Table of selenium-doped crystals that contain sulfur with distance to the site's neighbours, gap between filled and empty levels and change in volume per atom

Here are 18 selenium-doped crystals that contain sulfur with their distance to the site's neighbours, gap between filled and empty levels and change in volume per atom. These values come from PBEsol calculations run in the unnamed plane-wave code.

| crystal | crystal structure | defect | mean distance to neighbours (Å) | gap between filled and empty levels (eV) | change in volume (%) |
|---|---|---|---|---|---|
| CuCSN | R3m | Se-doped, cell of 32 atoms | 1.815 | 2.045 | 1.798 |
| Ag2GeS3 | Cmc2_1 | Se-doped, cell of 48 atoms | 2.317 | 0.361 | 0.514 |
| GeS2 | Fdd2 | Se-doped, cell of 36 atoms | 2.361 | 2.275 | 0.767 |
| ZnCu2SiS4 | Pmn2_1 | Se-doped, cell of 32 atoms | 2.366 | 1.276 | 1.066 |
| FeAsS | P2_1/c | Se-doped, cell of 36 atoms | 2.374 | 0.000 | 0.425 |
| ZnS | P6_3mc | Se-doped, cell of 48 atoms | 2.406 | 2.027 | 0.641 |
| ZnCd2Hg3Te3S3 | Cm | Se-doped, cell of 36 atoms | 2.430 | 0.000 | 0.706 |
| CaCu2S2 | P-3m1 | Se-doped, cell of 45 atoms | 2.465 | 1.145 | 0.784 |
| Mg2Zn3S5 | R3m | Se-doped, cell of 30 atoms | 2.475 | 2.230 | 0.972 |
| ZnAg2SiS4 | Pc | Se-doped, cell of 32 atoms | 2.489 | 1.586 | 0.915 |
| ZnHgS2 | P6_3mc | Se-doped, cell of 32 atoms | 2.499 | 0.370 | 0.947 |
| AgGaS2 | I-42d | Se-doped, cell of 32 atoms | 2.504 | 0.887 | 0.906 |
| MnHg2S3 | I-4m2 | Se-doped, cell of 24 atoms | 2.553 | 0.000 | 1.177 |
| ZnCdHgS3 | Cm | Se-doped, cell of 36 atoms | 2.603 | 0.600 | 0.742 |
| CdHgTeS | R3m | Se-doped, cell of 28 atoms | 2.633 | 0.000 | −1.410 |
| Sc2S3 | Fddd | Se-doped, cell of 40 atoms | 2.655 | 0.778 | 0.475 |
| CuInS2 | I-42d | Se-doped, cell of 32 atoms | 2.670 | 0.000 | 2.031 |
| RbLaS2 | R-3m | Se-doped, cell of 28 atoms | 2.993 | 2.479 | 0.782 |

If you compare the gap between filled and empty levels column with the change in volume per atom column, there is no clear pattern between them in this set. The mean change in volume per atom is 0.013 % for the 3 crystals that contain cadmium and 0.947 % for all the others. If you sort by change in volume per atom, Se-doped CuInS2 comes out on top with 2.031 % and Se-doped CdHgTeS at the bottom with −1.410 %.